Calculations with PBE in CP2K 2026.2 provided the maximum atomic spin moments of 9 crystals that contain iron, which are presented in the following table. The crystal structures used in these calculations had previously been relaxed with PBEsol. It should be added that the mean atomic mass follows from the formula alone and is not an outcome of the calculations.

```
crystal,structure,max. spin moment of an atom (μB),mean atomic mass (u)
YAl8Fe4,I4/mmm,1.61,40.63
HfFe2,P6_3/mmc,1.81,96.73
LiFe6Ge4,R-3m,1.98,57.50
KFe2Sb2,I4/mmm,2.19,78.86
MnCrFe8Si2B4,I4/m,2.29,40.82
NaLiFe2Bi2,P4mm,2.64,93.26
Sr3MgFe2O6,P4/mmm,3.11,41.24
MnFeRh2,Heusler,3.84,79.15
Fe2PbO4,Ama2,4.39,54.70
```

No consistent tendency in the maximum atomic spin moment can be read from the mean atomic mass for this set of crystals. Fe2PbO4 shows the largest maximum atomic spin moment in the set, 4.39 μB, while the smallest maximum atomic spin moment, 1.61 μB, is found for YAl8Fe4. YAl8Fe4 and Sr3MgFe2O6 have nearly the same mean atomic mass (40.63 u and 41.24 u), yet their maximum atomic spin moment values differ clearly, at 1.61 μB against 3.11 μB.